Here we list band gaps for 6 crystals of space group I4_1/amd. The calculations used TPSS and were run in Quantum ESPRESSO. The structures used here come from an earlier relaxation with PBEsol. The mean atomic mass is given by the formula of each crystal. It is not a result of the calculations.

```
crystal  mean atomic mass (u)  band gap (eV)
CoPtSi4                  61.1            0.0
CoNiSi4                  38.3            0.0
TiNb                     70.4            0.0
ScPO4                    23.3            5.1
YPO4                     30.6            6.4
SiO2                     20.0            6.5
```

Crystals with a higher mean atomic mass mostly have a smaller band gap. There are exceptions. The trend does not hold for YPO4 and ScPO4. Mean atomic mass: 30.6 u for YPO4, 23.3 u for ScPO4. Band gap: 6.4 eV for YPO4, 5.1 eV for ScPO4. So YPO4 has the higher mean atomic mass, but its band gap is larger. 3 crystals in the table contain oxygen. Their mean band gap is 6.0 eV, against 0.0 eV for the rest.